# Crystals that contain molybdenum compared by mean nearest-neighbour distance and density

For 9 crystals that contain molybdenum, the mean nearest-neighbour distance and density below were calculated with PW91 in SIESTA. The column for mean atomic mass is derived from the formula alone.

```
crystal,structure,mean nearest-neighbour distance (Å),mean atomic mass (u),density (g/cm³)
BaMoP2O8,C2/m,1.7006,35.27,4.04
WMoO6,P4mm,1.8302,46.97,5.40
Hf2TiMoO8,Cm,1.9441,52.40,6.30
ZrMoN2,P-6,2.1095,53.80,7.49
HfMoCN,P-6,2.1111,75.11,10.32
NbMoN2,R-3m,2.1955,54.22,8.50
MoP,WC type,2.4701,63.46,7.17
AgMo,Pmma,2.6876,101.91,10.21
IrMo,Pmma,2.7271,144.09,15.97
```

- IrMo has the largest mean nearest-neighbour distance in the table (2.7271 Å), and BaMoP2O8 has the smallest (1.7006 Å).
- Crystals with a larger mean nearest-neighbour distance mostly have a higher mean atomic mass.
- One exception: NbMoN2 has a larger mean nearest-neighbour distance than HfMoCN (2.1955 Å against 2.1111 Å), while its mean atomic mass is lower (54.22 u against 75.11 u).